### Crystals that contain magnesium compared by effective hole mass and band gap

Using GPAW with local orbitals and the PBE method, we computed the effective hole mass and band gap for 12 crystals that contain magnesium, and the table gathers them in one place.

| crystal | structure | hole mass (mₑ) | band gap (eV) |
|---|---|---|---|
| Ca2Mg4Bi3As | Cm | 0.10 | 0.39 |
| MgZnCd2Te4 | Ama2 | 0.24 | 0.99 |
| MgZn5Cd2Te8 | P3m1 | 0.26 | 0.89 |
| Mg2Cd2Te3Se | Amm2 | 0.28 | 1.09 |
| Mg2Cd3TeSe4 | Cm | 0.30 | 1.03 |
| MgZn5Cd2Se8 | P3m1 | 0.36 | 0.87 |
| Mg5Cd5Se8S2 | Cm | 0.41 | 1.20 |
| Mg4Te2SeS | P3m1 | 0.48 | 1.50 |
| MgZnSeS | P3m1 | 0.48 | 1.61 |
| Mg4Te3Se | P3m1 | 0.49 | 1.84 |
| Mg2Cd2P2BrCl | C2 | 1.01 | 1.71 |
| MgTi2GeO6 | R3 | 6.90 | 1.68 |

As a rule of thumb, the band gap follows the effective hole mass here. A crystal whose effective hole mass is larger mostly has a band gap that is larger. The tendency does not hold everywhere. Compared with MgZnCd2Te4, MgZn5Cd2Se8 has a larger effective hole mass (0.36 mₑ against 0.24 mₑ) but a smaller band gap (0.87 eV against 0.99 eV). MgTi2GeO6 and Mg4Te3Se also go against the trend. Although MgTi2GeO6 has the larger effective hole mass of the two (6.90 mₑ versus 0.49 mₑ), the band gap of MgTi2GeO6 is smaller: 1.68 eV, compared with 1.84 eV for Mg4Te3Se.